**Data for tantalum-doped crystals: distance to the site's neighbours, maximum gap near the Fermi level and change in volume per atom**

In the table below, 10 tantalum-doped crystals are listed together with their distance to the site's neighbours, maximum gap near the Fermi level and change in volume per atom, which were calculated with r2SCAN+D3(BJ) using VASP 6.6.1.

```
crystal    crystal structure                      defect  mean distance to neighbours (Å)  max. gap near the Fermi level (eV)  change in volume (%)
MoS2                     R3m  Ta-doped, cell of 36 atoms                           2.4359                               0.772                 -0.16
WMoSeS3                 P3m1  Ta-doped, cell of 24 atoms                           2.4359                               0.771                  0.50
MoSeS                  P-6m2  Ta-doped, cell of 24 atoms                           2.4438                               0.678                  0.51
WS2                 P6_3/mmc  Ta-doped, cell of 24 atoms                           2.4318                               0.678                  0.42
WMoTe2SeS                 Cm  Ta-doped, cell of 24 atoms                           2.6462                               0.551                  0.46
WMoSe2S2                P3m1  Ta-doped, cell of 24 atoms                           2.4950                               0.444                  0.53
WMo3Se2S6                 Cm  Ta-doped, cell of 24 atoms                           2.4697                               0.444                  0.47
TiSnSe2S2               P3m1  Ta-doped, cell of 24 atoms                           2.5369                               0.340                 -0.12
GeSeS                   P3m1  Ta-doped, cell of 27 atoms                           2.5202                               0.332                  2.63
InSe                P6_3/mmc  Ta-doped, cell of 32 atoms                           2.5838                               0.294                 -0.64
```

As a rule, the crystals with the larger maximum gap near the Fermi level are those with the smaller distance to the site's neighbours. This does not hold for Ta-doped WMoTe2SeS and Ta-doped GeSeS. The maximum gap near the Fermi level of Ta-doped WMoTe2SeS is larger (0.551 eV against 0.332 eV), but its distance to the site's neighbours is larger (2.6462 Å against 2.5202 Å). Ta-doped WMoTe2SeS is found to have the largest distance to the site's neighbours in the table (2.6462 Å), while Ta-doped WS2 has the smallest (2.4318 Å).